For 10 crystals of three elements, the table gives the volume per atom and density as calculated with CHGNet 0.3.0. The calculations were run in the chgnet package. No calculation is involved in the mean atomic mass, which is obtained from the formula.

```
crystal         structure  volume per atom (Å³)  density (g/cm³)  mean atomic mass (u)
ScAl7N8              P3m1                 11.07            3.242                  21.6
MgZnO2               R-3m                  9.89            5.105                  30.4
MgNi3C              Pm-3m                 10.87            6.488                  42.5
WMoO6                Amm2                 14.57            5.353                  47.0
WMoO6              P4/mmm                 14.32            5.448                  47.0
MgHgF4               Cmmm                 14.46            5.759                  50.1
BiAsO4               Cmcm                 16.23            5.931                  58.0
HfGeO3   cubic perovskite                 13.50            7.358                  59.8
Ga2BAs3              P3m1                 19.91            5.213                  62.5
InHgPt               P3m1                 22.75           12.422                 170.2
```

In this table, a larger volume per atom mostly goes along with a higher mean atomic mass. This does not hold for WMoO6 (Amm2) and HfGeO3. Although WMoO6 (Amm2) has the larger volume per atom of the two (14.57 Å³ against 13.50 Å³), its mean atomic mass is lower, at 47.0 u against 59.8 u. Among the crystals, 3 contain magnesium. Their mean volume per atom is 11.74 Å³, compared with 16.05 Å³ for the remaining ones.